Crystals of four elements and their formation energy and minimum optical phonon frequency

The numbers below are calculated, not measured. They give formation energy and minimum optical phonon frequency for 9 crystals of four elements, from MACE-MPA-0 runs in MACE.

| crystal | formation energy (eV/atom) | min. optical phonon at Γ (cm⁻¹) |
|---|---|---|
| BaSrAs4O12 (P2/m) | -1.9231 | 66.7 |
| GaAu2Sn2Sb (P-4m2) | -0.1180 | 26.9 |
| Ga2AgAsSe2 (I-4m2) | -0.4016 | 37.5 |
| ZnCo3Ni3Pd (P4mm) | -0.0261 | 74.4 |
| Sr2HfTiO6 (C2/m) | -3.4143 | 55.6 |
| Ba2AlSbO6 (P4/mmm) | -2.5181 | 104.0 |
| NbPb2SbO6 (Amm2) | -1.7725 | -43.7 |
| ZrHfTa2O8 (Pm) | -3.1442 | 67.5 |
| TaInPb2O6 (I4/m) | -2.0058 | -79.4 |

For minimum optical phonon frequency, Ba2AlSbO6 is at the top with 104.0 cm⁻¹. TaInPb2O6 is at the bottom with -79.4 cm⁻¹. I looked for a relation between formation energy and minimum optical phonon frequency. In this table there isn't a clear one. In the phonon table, a negative frequency stands for an imaginary one. It means the structure is not stable in this form.